## Computed ionisation energy, band gap and electron affinity for a set of films with (110) faces that contain nitrogen

Using HSEsol as implemented in VASP, we computed the ionisation energy, band gap and electron affinity of 6 films with (110) faces that contain nitrogen, and the table shows them side by side. The structures themselves come from an earlier relaxation with PBE.

| crystal | crystal structure | film | ionisation energy (eV) | band gap (eV) | electron affinity (eV) |
|---|---|---|---|---|---|
| ScAlN2(110) | P4/mmm | 6.5 Å | 4.351 | 2.272 | 2.08 |
| Ge6Sb2N4O3(110) | – | 9 Å, Sb at the surface | 5.328 | 0.877 | 4.45 |
| InN(110) | zinc blende | 5.4 Å | 5.912 | 1.313 | 4.60 |
| Ge2N2O(110) | – | 9 Å, N at the surface | 7.762 | 2.935 | 4.83 |
| Ge6P2N4O3(110) | – | 9 Å, P at the surface | 6.115 | 1.208 | 4.91 |
| Ge6As2N4O3(110) | – | 9 Å, As at the surface | 5.959 | 0.942 | 5.02 |

At the top stands Ge6As2N4O3(110), whose electron affinity of 5.02 eV is the largest in the table. At the other end lies ScAlN2(110), at 2.08 eV. A higher ionisation energy generally goes with a larger electron affinity here, although individual crystals may not follow it. Ge2N2O(110) and Ge6As2N4O3(110) do not fit the pattern. The ionisation energy of Ge2N2O(110), 7.762 eV, is higher than that of Ge6As2N4O3(110), 5.959 eV, but its electron affinity is smaller: 4.83 eV versus 5.02 eV.